### Static permittivity, elastic constant C44, volume per atom and electronic permittivity of crystals that contain silicon from calculation

Calculated static permittivity, elastic constant C44, volume per atom and electronic permittivity of 13 crystals that contain silicon are collected in the table. All values were obtained with PBE in VASP 6.6.1.

| crystal | structure | static relative permittivity | C44 (GPa) | volume per atom (Å³) | electronic relative permittivity |
|---|---|---|---|---|---|
| CsRbSiF6 | F-43m | 6 | 7 | 19.36 | 1.9 |
| SiGeO4 | F-43m | 4 | 63 | 19.20 | 2.2 |
| HfSiO4 | F-43m | 4 | 29 | 23.35 | 2.2 |
| SiO2 | P3_221 | 5 | 53 | 13.43 | 2.4 |
| TiSiO4 | F-43m | 5 | 34 | 20.94 | 2.6 |
| NaLiSiH6 | F-43m | 9 | 22 | 9.76 | 3.4 |
| Si3N4 | P6_3/m | 8 | 100 | 10.62 | 4.3 |
| Si3Ge3N8 | R3 | 11 | 107 | 10.65 | 5.2 |
| Si4GeC5 | I-4m2 | 11 | 227 | 10.82 | 7.2 |
| GeSiC2 | P6_3mc | 11 | 141 | 11.33 | 7.6 |
| SiSnC2 | P3m1 | 12 | 95 | 13.39 | 8.4 |
| SiSn3C4 | P-43m | 13 | 130 | 14.72 | 9.4 |
| Si9Sn | I-4 | 14 | 68 | 21.67 | 14.1 |

Where the electronic permittivity is higher, the elastic constant C44 is usually higher too. The trend does not hold for Si9Sn and Si4GeC5. Although the electronic permittivity of Si9Sn is higher (14.1 compared with 7.2), its elastic constant C44 is lower, at 68 GPa against 227 GPa. The mean elastic constant C44 is 148 GPa among the 4 crystals that contain carbon and 54 GPa among the rest. Values of the elastic constant C44 lie between 7 GPa, for CsRbSiF6, and 227 GPa, for Si4GeC5.